Calculations with r2SCAN in GPAW give the band gap and ionisation energy of 10 films that contain selenium, collected in the table below. These values rest on structures that had already been relaxed with a different method, PBEsol.

```
crystal,crystal structure,film,band gap (eV),ionisation energy (eV)
PbSe(001),rock salt,15.4 Å,0.9,4.49
InCuSe2(110),I-42d,12.2 Å,0.7,5.12
Zn2TeSe(110),–,"8 Å, Te at the surface",2.2,5.25
CdSnTeSe(11-20),R3m,6.4 Å,1.6,5.05
CdHgTeSe(11-20),P3m1,4.5 Å,2.1,5.70
GaCuSe2(110),I-42d,7.9 Å,1.4,5.31
TiSnSe4(110),Imma,5.2 Å,0.7,5.80
Ti3Sn3Se2S10(110),–,"8 Å, Se at the surface",0.8,6.29
OsSe2(001),–,"9 Å, Se at the surface",0.4,4.91
Cd2TeSe(110),–,"9 Å, Se at the surface",1.6,5.73
```

Looking at ionisation energy alone, Ti3Sn3Se2S10(110) leads with 6.29 eV, and PbSe(001) trails with 4.49 eV. Set side by side, the band gaps and ionisation energies in the table do not follow each other in any obvious way.